The following table contains calculated band gaps for 9 crystals with the fluorite structure. The calculations used WC as implemented in Elk. The crystal structures were relaxed beforehand with PBE, a different method from the one used for these values. The mean atomic mass given in the table derives from the formula alone. As a rule, band gaps obtained with WC fall below the measured ones.

\begin{tabular}{lrr}
\hline
crystal & band gap (eV) & mean atomic mass (u) \\
\hline
HfO2 & 3.614 & 70.2 \\
VH2 & 0.000 & 17.7 \\
BaF2 & 6.711 & 58.4 \\
TiH2 & 0.000 & 16.6 \\
TiO2 & 1.074 & 26.6 \\
RuSi2 & 0.000 & 52.4 \\
BaH2 & 1.192 & 46.4 \\
NiSi2 & 0.000 & 38.3 \\
ZrO2 & 3.252 & 41.1 \\
\hline
\end{tabular}

The series TiO2 1.074 eV, ZrO2 3.252 eV, HfO2 3.614 eV replaces one element by heavier members of its group, and the band gap grows at each step. The table shows a tendency for the band gap to rise with the mean atomic mass. Although RuSi2 has a higher mean atomic mass than TiO2 (52.4 u and 26.6 u), its band gap of 0.000 eV is smaller than the 1.074 eV of TiO2. The 3 crystals that contain hydrogen have a mean band gap of 0.397 eV, the others a mean of 2.442 eV.